The table below lists the longitudinal speed of sound, band gap, density and bulk modulus of 10 crystals that contain gallium, all calculated with r2SCAN in GPAW.

```
crystal,longitudinal speed of sound (km/s),band gap (eV),density (g/cm³),bulk modulus (GPa)
GaP (Pa-3),6.2,0.538,4.41,85
AlGaIn2S6 (R3),5.5,1.396,4.33,89
Al3GaSb4 (P-43m),4.7,0.789,4.52,56
Ga2CdSnAs4 (I-42m),4.5,0.234,5.47,64
GaIn3As4 (P-43m),4.4,0.217,5.50,61
GaInAg2S4 (I-42m),4.3,0.838,4.76,65
GaAs (NiAs type),4.2,0.000,6.27,82
Ga3InSb3As (P3m1),4.1,0.000,5.52,53
Ga2TeS2 (I4_1md),3.8,2.476,4.22,31
Ga2TeSe2 (I4_1md),3.3,2.113,4.86,26
```

As a rule, though not without exceptions, the crystals whose longitudinal speed of sound is higher are also those whose bulk modulus is higher. Not every pair follows the trend. Compare Al3GaSb4 and GaAs: the longitudinal speed of sound is 4.7 km/s for Al3GaSb4 and 4.2 km/s for GaAs, while the bulk modulus is 56 GPa and 82 GPa, so here the bulk modulus is lower for the crystal whose longitudinal speed of sound is higher. The longitudinal speed of sound ranges from 3.3 km/s for Ga2TeSe2 up to 6.2 km/s for GaP.

The calculations cannot tell us whether each of these crystals can be made, and a few of them exist only on paper.